# Calculated outward shift of the neighbours, maximum shift of a host atom and density of states near the Fermi level of point defects in crystals that contain gallium

This table contains outward shift of the neighbours, maximum shift of a host atom and density of states near the Fermi level of 6 point defects in crystals that contain gallium. The values come from LDA calculations run in GPAW.

| crystal | crystal structure | defect | mean outward shift of neighbours (Å) | max. shift of a host atom (Å) | DOS within 0.4 eV of the Fermi level (states/eV per atom) |
|---|---|---|---|---|---|
| GaSiGe2 | P1 | Ga vacancy (next to 3 Ga, 4 Ge and 3 Si), cell of 31 atoms | -0.041 | 0.23 | 0.38 |
| YTi2Ga4 | I4/mmm | Ti-on-Ga antisite, cell of 28 atoms | -0.015 | 0.15 | 0.83 |
| AlGa3Sb2As2 | P3m1 | Sb vacancy (site 2 of 2), cell of 31 atoms | -0.288 | 0.54 | 0.11 |
| GaInTe2 | R-3m | Ga vacancy, cell of 27 atoms | -0.029 | 0.10 | 0.35 |
| Ga2Cu | P4/mmm | Cu-on-Ga antisite, cell of 24 atoms | -0.064 | 0.16 | 0.28 |
| Nb2GaC | P6_3/mmc | Ga vacancy, cell of 31 atoms | -0.015 | 0.08 | 0.43 |

Where the outward shift of the neighbours is larger, the density of states near the Fermi level is usually higher too. Compared with the Ga vacancy in GaSiGe2, the Ga vacancy in GaInTe2 has a larger outward shift of the neighbours (-0.029 Å against -0.041 Å) but a lower density of states near the Fermi level (0.35 states/eV per atom against 0.38 states/eV per atom), contrary to the tendency.